For 16 crystals of space group P3m1 that contain selenium, elastic constant C33, elastic constant C44 and lattice parameter a were computed. The method was PBE+D3(BJ), and the program was the unnamed code. The table shows the results.

```
crystal      C33 (GPa)  C44 (GPa)   a (Å)
Ga3InSe2S2       37.99       9.36  3.7496
Ga4Se3S          37.73       9.13  3.7269
Nb2W2Se7S        71.39      13.65  3.3294
Al3Ga5Se8        36.50       9.31  3.7560
Ga2TeSe          34.21      10.82  3.9341
Ta3NbSeS7        50.00      19.74  3.3189
W2Te3Se          71.03      28.81  3.4424
TaWSe3S          68.64      15.30  3.3218
Nb2SeS3          60.92       3.59  3.3350
VSeS             52.95      24.39  3.2247
Ge2Se3S          33.46      10.53  3.5491
Ga2Tl2Se3S       38.88       8.53  3.9068
Sn2Se3S          30.61      10.87  3.7969
Ga2Tl2TeSe3      36.83      12.57  4.0403
WMoSeS3          65.74      21.70  3.1813
Sn2TeSeS2        31.43       9.39  3.7975
```

The lattice parameter a is largest for Ga2Tl2TeSe3 (4.0403 Å) and smallest for WMoSeS3 (3.1813 Å). Where the lattice parameter a is larger, the elastic constant C33 is mostly lower. Ga2Tl2Se3S does not follow this. Its lattice parameter a is larger than that of Ge2Se3S, 3.9068 Å against 3.5491 Å. Yet its elastic constant C33 is higher: 38.88 GPa against 33.46 GPa. For the 6 crystals that contain gallium, the lattice parameter a averages 3.8523 Å. For the remaining crystals it averages 3.4297 Å.